Using w2dynamics at the PBEsol+DMFT level, we obtain the maximum lasting d-shell moment and maximum instantaneous d-shell moment for 15 crystals of three elements. The table below summarizes them. The geometries rest on PBEsol, with which we relax each crystal before the calculations reported here. The DMFT results are for the paramagnetic state at 600 K. The mean atomic mass does not come from the calculations. It follows directly from the formula.

```json
[
  {"crystal": "CaCo2Si2", "structure": "I4/mmm", "max. lasting moment of a d shell (μB)": 0.1, "mean atomic mass (u)": 42.8, "max. instantaneous moment of a d shell (μB)": 1.347},
  {"crystal": "LiCo2Si", "structure": "Heusler", "max. lasting moment of a d shell (μB)": 0.1, "mean atomic mass (u)": 38.2, "max. instantaneous moment of a d shell (μB)": 1.332},
  {"crystal": "BaCo2Ge2", "structure": "I4/mmm", "max. lasting moment of a d shell (μB)": 0.1, "mean atomic mass (u)": 80.1, "max. instantaneous moment of a d shell (μB)": 1.398},
  {"crystal": "TaV3C4", "structure": "Pm-3m", "max. lasting moment of a d shell (μB)": 0.1, "mean atomic mass (u)": 47.7, "max. instantaneous moment of a d shell (μB)": 1.738},
  {"crystal": "Ni2CuPt12", "structure": "I4/m", "max. lasting moment of a d shell (μB)": 0.4, "mean atomic mass (u)": 168.1, "max. instantaneous moment of a d shell (μB)": 1.048},
  {"crystal": "Mn4SiGe3", "structure": "R3", "max. lasting moment of a d shell (μB)": 0.9, "mean atomic mass (u)": 58.2, "max. instantaneous moment of a d shell (μB)": 2.117},
  {"crystal": "NiCN2", "structure": "P6_3/mmc", "max. lasting moment of a d shell (μB)": 1.7, "mean atomic mass (u)": 24.7, "max. instantaneous moment of a d shell (μB)": 1.764},
  {"crystal": "Mn3Ge2Pb", "structure": "P6/mmm", "max. lasting moment of a d shell (μB)": 2.0, "mean atomic mass (u)": 86.2, "max. instantaneous moment of a d shell (μB)": 2.615},
  {"crystal": "MnNiSi", "structure": "P6_3/mmc", "max. lasting moment of a d shell (μB)": 2.3, "mean atomic mass (u)": 47.2, "max. instantaneous moment of a d shell (μB)": 2.802},
  {"crystal": "Mn5CoSn6", "structure": "Immm", "max. lasting moment of a d shell (μB)": 2.4, "mean atomic mass (u)": 87.2, "max. instantaneous moment of a d shell (μB)": 2.855},
  {"crystal": "Mn3CdGe2", "structure": "P6/mmm", "max. lasting moment of a d shell (μB)": 2.4, "mean atomic mass (u)": 70.4, "max. instantaneous moment of a d shell (μB)": 2.861},
  {"crystal": "CrCo2Ge", "structure": "Heusler", "max. lasting moment of a d shell (μB)": 2.8, "mean atomic mass (u)": 60.6, "max. instantaneous moment of a d shell (μB)": 3.224},
  {"crystal": "MgMn2Co", "structure": "F-43m", "max. lasting moment of a d shell (μB)": 3.2, "mean atomic mass (u)": 48.3, "max. instantaneous moment of a d shell (μB)": 3.430},
  {"crystal": "MnRh2Si", "structure": "I4/mmm", "max. lasting moment of a d shell (μB)": 3.8, "mean atomic mass (u)": 72.2, "max. instantaneous moment of a d shell (μB)": 3.892},
  {"crystal": "BaMn3O4", "structure": "Cmmm", "max. lasting moment of a d shell (μB)": 4.7, "mean atomic mass (u)": 45.8, "max. instantaneous moment of a d shell (μB)": 4.762}
]
```

As a rule, though not without exception, the crystals with the larger maximum instantaneous d-shell moment also show the larger maximum lasting d-shell moment. One exception concerns BaCo2Ge2 and Ni2CuPt12: BaCo2Ge2 has the larger maximum instantaneous d-shell moment, 1.398 μB compared with 1.048 μB, but its maximum lasting d-shell moment, 0.1 μB, is smaller than the 0.4 μB of Ni2CuPt12.